The table lists the mean nearest-neighbour distance, maximum zone-centre phonon frequency without LO shift and minimum optical phonon frequency of 15 crystals that contain titanium, calculated with PET-OMat-S in UPET.

| crystal | structure | mean nearest-neighbour distance (Å) | max. phonon at Γ, no LO shift (cm⁻¹) | min. optical phonon at Γ (cm⁻¹) |
|---|---|---|---|---|
| Ti2CuMo | Heusler | 2.6964 | 236 | 179.4 |
| TiIn | P4/mmm | 3.0011 | 228 | 160.7 |
| TiAl2Cu | Imm2 | 2.6668 | 374 | 143.9 |
| TiFeCoPt | P4mm | 2.5194 | 250 | 123.0 |
| Ti2TaNbRu4 | P4/mmm | 2.7055 | 259 | 116.2 |
| HfTi2SnO8 | P2 | 1.9639 | 776 | 107.1 |
| HfTi7Si7Ge | Pm | 2.5102 | 437 | 102.8 |
| TiMo2N3 | P6_3/mmc | 2.1606 | 562 | 88.4 |
| Ti2AlCo | R3m | 2.5855 | 286 | 85.1 |
| Ti2WSiO8 | Pm | 1.8913 | 823 | 82.8 |
| TiNb2MoN4 | P2/m | 2.1948 | 593 | 37.7 |
| TiTaAl9Ni | Fmm2 | 2.6957 | 376 | -38.5 |
| Ti2VMoO8 | Cmm2 | 1.9475 | 838 | -115.9 |
| Ti2CrNiO6 | R3 | 1.9280 | 668 | -123.7 |
| TiMn2BiO6 | R3 | 2.0281 | 602 | -410.0 |

Where the maximum zone-centre phonon frequency without LO shift is higher, the mean nearest-neighbour distance is usually smaller. Compare TiTaAl9Ni and TiFeCoPt: maximum zone-centre phonon frequency without LO shift 376 cm⁻¹ and 250 cm⁻¹, mean nearest-neighbour distance 2.6957 Å and 2.5194 Å. Despite the higher maximum zone-centre phonon frequency without LO shift, TiTaAl9Ni has the larger mean nearest-neighbour distance. In the table, Ti2WSiO8 has the smallest mean nearest-neighbour distance, 1.8913 Å, and TiIn the largest, 3.0011 Å.

Phonon frequencies listed as negative are imaginary. Where they occur, the structure is not stable as given.